Calculations with PBE in VASP 6.6.1 gave the bulk modulus, density and volume per atom for 10 crystals of three elements, which are tabulated below.

| crystal | bulk modulus (GPa) | density (g/cm³) | volume per atom (Å³) |
|---|---|---|---|
| HfNbC2 (P4/mmm) | 270.5 | 10.3 | 11.850 |
| MnFe2Si (Heusler) | 239.2 | 7.4 | 10.882 |
| BaIrO3 (cubic perovskite) | 160.6 | 9.2 | 13.611 |
| SiSnC2 (P6_3mc) | 158.2 | 5.3 | 13.351 |
| Ni2HgSi (P4/mmm) | 134.6 | 10.6 | 13.577 |
| InP2N3 (Cm) | 99.0 | 4.1 | 14.833 |
| Sc4Se3S (Pm-3m) | 86.1 | 4.7 | 19.902 |
| Al3As2P (Cc) | 72.3 | 3.2 | 22.595 |
| Mg3SnSe4 (Pm-3m) | 56.4 | 4.6 | 22.936 |
| Mg5ZnAl2 (Amm2) | 46.8 | 2.5 | 19.847 |

A higher density was, as a rule, accompanied by a higher bulk modulus. The comparison of Ni2HgSi with MnFe2Si ran counter to this: a density of 10.6 g/cm³ against 7.4 g/cm³ came with a bulk modulus of 134.6 GPa against 239.2 GPa, so the bulk modulus of Ni2HgSi was lower. Of the crystals listed, Ni2HgSi had the highest density (10.6 g/cm³) and Mg5ZnAl2 the lowest (2.5 g/cm³).